## How films with (110) faces compare: surface energy, electron affinity, band gap and ionisation energy

Here are 6 films with (110) faces with their surface energy, electron affinity, band gap and ionisation energy. None of these numbers were measured. They come from PBEsol+D3(BJ) calculations run in SIESTA.

| crystal | crystal structure | film | surface energy (J/m²) | electron affinity (eV) | band gap (eV) | ionisation energy (eV) |
|---|---|---|---|---|---|---|
| ZnO(110) | rock salt | 12.1 Å | 2.5 | 4.78 | 0.16 | 4.9 |
| MgZnO2(110) | P4/mmm | 12.7 Å | 1.6 | 2.83 | 1.56 | 4.4 |
| ZnSe(110) | zinc blende | 10.0 Å | 0.7 | 3.82 | 2.00 | 5.8 |
| HgS(110) | zinc blende | 12.5 Å | 0.5 | 4.99 | 0.65 | 5.6 |
| MgO(110) | rock salt | 10.5 Å | 3.1 | 2.28 | 2.09 | 4.4 |
| CaSO4(110) | F-43m | 6.0 Å | 0.2 | 2.07 | 5.40 | 7.5 |

At the top for surface energy stands MgO(110), with 3.1 J/m². At the bottom stands CaSO4(110), with 0.2 J/m². The surface energy and the ionisation energy tend to move in opposite directions. Where the surface energy is higher, the ionisation energy is usually lower. ZnO(110) and MgZnO2(110) go against the trend. The surface energy is 2.5 J/m² for ZnO(110) and 1.6 J/m² for MgZnO2(110). But the ionisation energy is 4.9 eV for ZnO(110) and 4.4 eV for MgZnO2(110), so it is higher for ZnO(110).